## Table: mean nearest-neighbour distance, Young's modulus, elastic constant C44 and minimum optical phonon frequency for crystals of space group R-3m that contain gold

Below are the mean nearest-neighbour distance, Young's modulus, elastic constant C44 and minimum optical phonon frequency of 14 crystals of space group R-3m that contain gold. None of these numbers comes from experiment. They were all calculated in LAMMPS at the EAM level.

| crystal | mean nearest-neighbour distance (Å) | Young's modulus (GPa) | C44 (GPa) | min. optical phonon at Γ (cm⁻¹) |
|---|---|---|---|---|
| Ag6Au7 | 2.744 | 65 | 12.73 | 25 |
| Cu6Au | 2.567 | 71 | 27.05 | 30 |
| AgAu4 | 2.865 | 83 | 25.16 | 29 |
| Ag4Au | 2.874 | 86 | 26.39 | 36 |
| Ag2Au5 | 2.868 | 87 | 25.85 | 24 |
| Mg2Cu3Au | 2.718 | 88 | 33.20 | 38 |
| Ag3Au2 | 2.864 | 91 | 27.31 | 32 |
| FeNi2Au | 2.548 | 97 | 37.31 | 56 |
| Ni3Au2 | 2.605 | 98 | 37.59 | 40 |
| FeNi4Au2 | 2.564 | 110 | 39.12 | 34 |
| Ni3Au | 2.532 | 110 | 39.16 | 55 |
| AuPd4 | 2.754 | 118 | 37.41 | 42 |
| FeCo2Au4 | 2.674 | 121 | 38.92 | 30 |
| Co2Au3 | 2.672 | 122 | 40.05 | 40 |

The mean nearest-neighbour distance and the elastic constant C44 tend to move in opposite directions in this table. A crystal with a larger mean nearest-neighbour distance will most often have a lower elastic constant C44. A few may break the pattern. The trend does not hold for every pair. Compare AuPd4 with Cu6Au. The mean nearest-neighbour distance of AuPd4 is 2.754 Å, that of Cu6Au is 2.567 Å. But the elastic constant C44 of AuPd4 is higher, at 37.41 GPa against 27.05 GPa. A further case is Co2Au3 versus FeNi2Au. Co2Au3 has the larger mean nearest-neighbour distance, 2.672 Å compared with 2.548 Å. Even so, its elastic constant C44 is higher. It comes to 40.05 GPa, while FeNi2Au has 37.31 GPa. For Ag4Au the mean nearest-neighbour distance is 2.874 Å. No crystal in the table goes above that. For Ni3Au it is 2.532 Å, and none goes below. Compare Cu6Au and FeNi4Au2. Their mean nearest-neighbour distance is nearly the same: 2.567 Å and 2.564 Å. Their elastic constant C44 is clearly not: 27.05 GPa and 39.12 GPa.